For 14 crystals of two elements, the table gives the net spin moments per atom calculated with RPBE in SIESTA. Structures used here come from an earlier relaxation with PBE. Unlike the other columns, the mean atomic mass comes directly from the formula.

```json
[
  {"crystal": "NiPt (P4/mmm)", "mean atomic mass (u)": 126.9, "net moment per atom (μB)": 0.56},
  {"crystal": "FePt (P4/mmm)", "mean atomic mass (u)": 125.5, "net moment per atom (μB)": 1.68},
  {"crystal": "In2Co (I4/mmm)", "mean atomic mass (u)": 96.2, "net moment per atom (μB)": 0.28},
  {"crystal": "Ru2Ge3 (I4/mmm)", "mean atomic mass (u)": 84.0, "net moment per atom (μB)": 0.18},
  {"crystal": "CoAg (WC type)", "mean atomic mass (u)": 83.4, "net moment per atom (μB)": 0.91},
  {"crystal": "FeRh (CsCl type)", "mean atomic mass (u)": 79.4, "net moment per atom (μB)": 2.14},
  {"crystal": "NbFe (CsCl type)", "mean atomic mass (u)": 74.4, "net moment per atom (μB)": 0.50},
  {"crystal": "Fe2Ru (Fmmm)", "mean atomic mass (u)": 70.9, "net moment per atom (μB)": 1.95},
  {"crystal": "FeCo (Cmmm)", "mean atomic mass (u)": 57.4, "net moment per atom (μB)": 2.23},
  {"crystal": "FeNi (P4/mmm)", "mean atomic mass (u)": 57.3, "net moment per atom (μB)": 1.62},
  {"crystal": "FeNi (Cccm)", "mean atomic mass (u)": 57.3, "net moment per atom (μB)": 1.66},
  {"crystal": "MnFe3 (C2/m)", "mean atomic mass (u)": 55.6, "net moment per atom (μB)": 0.00},
  {"crystal": "Fe5Si3 (P6_3/mcm)", "mean atomic mass (u)": 45.4, "net moment per atom (μB)": 1.03},
  {"crystal": "V5Si3 (P6_3/mcm)", "mean atomic mass (u)": 42.4, "net moment per atom (μB)": 0.14}
]
```

- Net spin moment per atom ranges from 0.00 μB for MnFe3 to 2.23 μB for FeCo.
- For this set of crystals, mean atomic mass and net spin moment per atom vary without any clear connection.
- NiPt and FePt have nearly the same mean atomic mass (126.9 u and 125.5 u) but clearly different net spin moment per atom, 0.56 μB against 1.68 μB.